For 11 crystals of space group P3m1, we calculated the mean nearest-neighbour distance, Young's modulus, elastic constant C11 and elastic constant C12 with r2SCAN+D3(BJ), using GPAW. The results are collected in the table below.

```
crystal,mean nearest-neighbour distance (Å),Young's modulus (GPa),C11 (GPa),C12 (GPa)
HfPtS4,2.46,68,170.2,42
Al3As2P,2.40,119,155.2,52
AlGaInP3,2.39,116,152.1,53
Zn4TeS3,2.35,85,117.4,52
Al4Se3S,2.41,48,104.6,29
Mg3HgSe2S2,2.50,46,80.7,48
GaIn3Se4,2.60,40,76.3,25
In4Se3S,2.61,41,74.3,26
ZnCdTe2,2.68,48,69.6,35
In2TeSe,2.74,37,63.4,21
LaInTe3,2.93,32,50.8,22
```

The largest mean nearest-neighbour distance belongs to LaInTe3, at 2.93 Å. The smallest belongs to Zn4TeS3, at 2.35 Å. In most cases, the crystal with the higher elastic constant C11 has the smaller mean nearest-neighbour distance. Compare HfPtS4 and Zn4TeS3: HfPtS4 has a higher elastic constant C11, 170.2 GPa against 117.4 GPa, and still its mean nearest-neighbour distance of 2.46 Å is larger than the 2.35 Å of Zn4TeS3.